Values of volume per atom, minimum optical phonon frequency, formation energy and maximum zone-centre phonon frequency without LO shift for a set of crystals of space group R3m that contain nitrogen

For 6 crystals of space group R3m that contain nitrogen, I calculated the volume per atom, minimum optical phonon frequency, formation energy and maximum zone-centre phonon frequency without LO shift with PET-OMAD-S+D3(BJ) in UPET, and the results are in the table below.

| crystal | volume per atom (Å³) | min. optical phonon at Γ (cm⁻¹) | formation energy (eV/atom) | max. phonon at Γ, no LO shift (cm⁻¹) |
|---|---|---|---|---|
| MgSnN2 | 13.746 | 120.38 | −0.428 | 673.44 |
| Ga6InN7 | 11.733 | 52.84 | −0.555 | 727.04 |
| MgGeN2 | 11.720 | 134.83 | −0.573 | 826.07 |
| Y2Sc2AlN5 | 11.522 | 107.97 | −1.877 | 665.10 |
| MgSiN2 | 10.653 | 177.99 | −1.046 | 1044.35 |
| Sc2AlGa2N5 | 9.664 | 110.86 | −1.269 | 725.53 |

Where the volume per atom is larger, the formation energy tends to be higher too. Y2Sc2AlN5 doesn't follow this. Its volume per atom is larger than that of MgSiN2 (11.522 Å³ against 10.653 Å³), yet its formation energy, −1.877 eV/atom, is lower than the −1.046 eV/atom of MgSiN2. Each step down the group in MgSiN2 10.653 Å³, MgGeN2 11.720 Å³, MgSnN2 13.746 Å³ gives a higher value of the volume per atom.